## Crystals that contain molybdenum, calculated mean nearest-neighbour distance, maximum zone-centre phonon frequency without LO shift and formation energy

The following values of mean nearest-neighbour distance, maximum zone-centre phonon frequency without LO shift and formation energy were calculated for 17 crystals that contain molybdenum with r2SCAN, using the unnamed plane-wave code.

| crystal | mean nearest-neighbour distance (Å) | max. phonon at Γ, no LO shift (cm⁻¹) | formation energy (eV/atom) |
|---|---|---|---|
| VMoC (I-4m2) | 1.9993 | 783.18 | -0.258 |
| TaMo3C4 (Pm-3m) | 2.1937 | 607.47 | -0.104 |
| Zr3MoN4 (P-6m2) | 2.2328 | 591.75 | -1.412 |
| ZrMoN (P3m1) | 2.1673 | 539.62 | -0.811 |
| MoN (WC type) | 2.1789 | 501.58 | -0.407 |
| WMo2Si6 (C222) | 2.5549 | 423.19 | -0.377 |
| TiTaMoP3 (P3m1) | 2.4812 | 400.73 | -0.954 |
| WMoSe6 (P4/n) | 2.3457 | 386.02 | -0.208 |
| TiNbMo2 (P2/m) | 2.7196 | 273.91 | -0.068 |
| Mo2SbAs (P-6m2) | 2.6006 | 273.38 | 0.004 |
| NbMo3 (P4/mmm) | 2.7575 | 270.34 | -0.088 |
| OsMo3 (Pm-3n) | 2.5577 | 269.50 | 0.009 |
| WMo3 (Immm) | 2.7316 | 268.09 | -0.005 |
| Cu2Mo (P6/mmm) | 2.4521 | 253.56 | 0.271 |
| NbWMo2 (Heusler) | 2.7593 | 251.62 | -0.111 |
| Ta2ZnMo (Heusler) | 2.7723 | 212.67 | 0.013 |
| AgMo (Pmma) | 2.6720 | 204.00 | 0.543 |

At 2.7723 Å, the mean nearest-neighbour distance of Ta2ZnMo is the largest in the set. That of VMoC, 1.9993 Å, is the smallest. As a rule, though with exceptions, the crystals with a higher maximum zone-centre phonon frequency without LO shift have a smaller mean nearest-neighbour distance. The tendency does not hold for TiNbMo2 and Cu2Mo. The maximum zone-centre phonon frequency without LO shift of TiNbMo2 is higher, 273.91 cm⁻¹ against 253.56 cm⁻¹, but its mean nearest-neighbour distance, 2.7196 Å, is larger than that of Cu2Mo, 2.4521 Å.